Table of elastic constant C33, elastic constant C12, minimum optical phonon frequency and elastic constant C13 for crystals that contain aluminium

The elastic constant C33, elastic constant C12, minimum optical phonon frequency and elastic constant C13 given here for 12 crystals that contain aluminium come from PET-OMAD-S calculations in UPET 0.3.1.

```
crystal,structure,C33 (GPa),C12 (GPa),min. optical phonon at Γ (cm⁻¹),C13 (GPa)
Li2AlPb,P4/mmm,52.8,6.3,-66.5,29.23
Al2Ga2InAs5,I-4m2,92.0,26.8,47.4,48.36
AlInP2,P-4m2,102.7,35.0,88.7,57.75
Al3As2N,I-4m2,108.8,49.2,83.7,71.78
Al2Ga5Sb3As4,R3m,114.5,34.1,29.9,29.83
AlCuS2,I-42d,114.9,73.3,78.0,74.68
Al6GaBP8,P-42m,134.2,67.2,96.5,64.52
Al2Ga5As4P3,R3m,140.1,45.2,35.5,35.73
Al6SbAs2P3,P3m1,143.2,53.8,41.6,37.93
ScAl2InN4,I-4,204.3,142.5,169.6,136.76
GaAl3N4,P-4m2,274.7,55.7,177.2,148.19
Al2CS,R-3m,362.9,56.1,105.4,44.32
```

The highest minimum optical phonon frequency belongs to GaAl3N4 (177.2 cm⁻¹), the lowest minimum optical phonon frequency to Li2AlPb (-66.5 cm⁻¹). The minimum optical phonon frequency mostly follows the elastic constant C13, being higher in crystals whose elastic constant C13 is higher. AlCuS2 and Al2CS run against the tendency. AlCuS2 has the higher elastic constant C13, 74.68 GPa against 44.32 GPa, yet the lower minimum optical phonon frequency, 78.0 cm⁻¹ against 105.4 cm⁻¹. Averaged over the 3 crystals that contain nitrogen, the minimum optical phonon frequency is 143.5 cm⁻¹. Over the others it is 50.7 cm⁻¹.

The table gives imaginary phonon frequencies as negative numbers. Any such value means the structure is not stable in this form.